This table holds maximum gap near the Fermi level and defect formation energy of 8 point defects in crystals that contain nitrogen. None of it is measured. I calculated everything with PBE in GPAW.

| crystal | crystal structure | defect | max. gap near the Fermi level (eV) | defect formation energy (eV) |
|---|---|---|---|---|
| MgSiN2 | Pna2_1 | Mg vacancy, cell of 31 atoms | 3.462 | 6.029 |
| Si3Ge3N8 | R-3m | Ge-on-Si antisite, cell of 28 atoms | 2.531 | 2.583 |
| AlN | – | N-on-Al antisite, sheet, cell of 32 atoms | 2.317 | 6.698 |
| TaNO | P2_1/c | O interstitial, cell of 25 atoms | 1.625 | 1.887 |
| Sc4InN5 | C2/m | Sc vacancy (site 1 of 2), cell of 29 atoms | 1.155 | 8.980 |
| Ge5SnN8 | Pm | Ge vacancy (site 1 of 5), cell of 27 atoms | 0.629 | 8.505 |
| YAl2InN4 | P-42m | Y vacancy, cell of 31 atoms | 0.542 | 7.849 |
| AlIn5N6 | P3m1 | N vacancy (site 4 of 6), cell of 35 atoms | 0.242 | 1.907 |

I find no clear relation between the maximum gap near the Fermi level and the defect formation energy in this table. 3 crystals contain indium. Their maximum gap near the Fermi level averages 0.646 eV, against 2.113 eV for the remaining ones. The maximum gap near the Fermi level ranges from 0.242 eV for the N vacancy in AlIn5N6 to 3.462 eV for the Mg vacancy in MgSiN2.

Defect energies are for neutral defects, with atoms exchanged with the pure elements.